# Band gap and volume per atom for a set of crystals that contain sodium

Each row gives band gap and volume per atom for one of 15 crystals that contain sodium. The values come from SCAN calculations in VASP.

```
crystal       structure  band gap (eV)  volume per atom (Å³)
NaYF4              R-3m            7.6                  13.5
NaLiCl2          P4/mmm            6.5                  19.1
NaLiTa2O6            R3            4.1                  11.2
NaTaO3              R3c            3.6                  11.8
Na2TeO3             P-3            3.5                  14.8
Na2PtF6           P-3m1            3.0                  12.0
Na2O       antifluorite            2.6                  13.7
NaAlTe2          I4/mcm            1.7                  29.0
NaTaN2             R-3m            1.5                  11.8
NaInO2         P6_3/mmc            1.3                  15.2
NaAu          CsCl type            0.0                  20.2
NaAs             P4/mmm            0.0                  19.6
NaCuHgTe2         P-4m2            0.0                  27.9
NaMg14Ta          P-6m2            0.0                  22.1
NaMg14Nb          P-6m2            0.0                  22.3
```

The largest volume per atom is found for NaAlTe2, with 29.0 Å³. The smallest is found for NaLiTa2O6, with 11.2 Å³. A larger band gap tends to go with a smaller volume per atom. This is a tendency, not a strict rule. Compare NaLiCl2 with NaTaN2. The band gap is 6.5 eV for NaLiCl2 and 1.5 eV for NaTaN2. The volume per atom is 19.1 Å³ for NaLiCl2 and 11.8 Å³ for NaTaN2, so NaLiCl2 has the larger volume per atom despite its larger band gap. Mean volume per atom: 23.9 Å³ for the 3 crystals that contain tellurium, 16.0 Å³ for the rest.